## Calculated Young's modulus, elastic constant C33 and mean nearest-neighbour distance of crystals of space group P3m1 that contain sulfur

The following values of the Young's modulus, elastic constant C33 and mean nearest-neighbour distance refer to 13 crystals of space group P3m1 that contain sulfur and were obtained from SevenNet-0 calculations performed with SevenNet 0.13.0.

```
crystal     Young's modulus (GPa)  C33 (GPa)  mean nearest-neighbour distance (Å)
ZrHfSnS6                     60.2        117                                2.673
HfTiSO                      121.9        277                                2.304
Zn2Be2SeS3                   86.5        136                                2.227
Zn6Hg2SeS7                   62.0        113                                2.389
MgHg5Se3S3                   31.8         72                                2.608
Cd6TeSeS4                    36.5         73                                2.606
Zn2CdHgS4                    53.0        103                                2.415
GaCuS2                       59.0        124                                2.265
Zn3BeS4                      83.8        137                                2.268
Hg2SeS                       29.1         69                                2.631
Zn2Hg2SeS3                   41.1         96                                2.450
MgZnSeS                      56.2         89                                2.424
Be3HgS4                      83.1        155                                2.139
```

The highest elastic constant C33 in the table belongs to HfTiSO (277 GPa), the lowest to Hg2SeS (69 GPa). Crystals with a higher elastic constant C33 tend, on the whole, to have a higher Young's modulus as well. One departure from this pattern concerns GaCuS2 and Zn6Hg2SeS7. The elastic constant C33 of GaCuS2 is higher (124 GPa against 113 GPa), while its Young's modulus is lower (59.0 GPa against 62.0 GPa). Another case of this kind concerns Be3HgS4 and Zn2Be2SeS3. The elastic constant C33 of Be3HgS4 is higher, at 155 GPa as opposed to 136 GPa, while its Young's modulus is lower, with 83.1 GPa for Be3HgS4 and 86.5 GPa for Zn2Be2SeS3.

These results do not indicate whether every crystal listed can be prepared. Some of them have not been made and exist only in calculations.